# Crystals that contain oxygen compared by mean nearest-neighbour distance and shear modulus

For this exercise we calculated the mean nearest-neighbour distance and shear modulus of 11 crystals that contain oxygen with LDA, using CP2K, and collected the results in the table.

| crystal | structure | mean nearest-neighbour distance (Å) | shear modulus (GPa) |
|---|---|---|---|
| SiO2 | I4_1/amd | 1.7468 | 162 |
| SnO2 | Pa-3 | 2.0653 | 117 |
| CsBiO3 | cubic perovskite | 2.3466 | 66 |
| Al2CdSnO6 | P-3m1 | 1.9045 | 46 |
| SiGeO4 | F-43m | 1.6134 | 43 |
| KSbO3 | R-3 | 2.1172 | 36 |
| BiBrO | P4/nmm | 2.6014 | 30 |
| AlNO4 | I-4 | 1.4298 | 27 |
| AsNO | I2_12_12_1 | 1.7435 | 26 |
| LaYI2O2 | Imma | 2.6075 | 24 |
| SiO2 | R32 | 1.6086 | 22 |

For these crystals, the shear modulus and the mean nearest-neighbour distance appear to vary independently of each other. No crystal in the table exceeds SiO2 (I4_1/amd) in shear modulus (162 GPa), and none falls below SiO2 (R32) (22 GPa).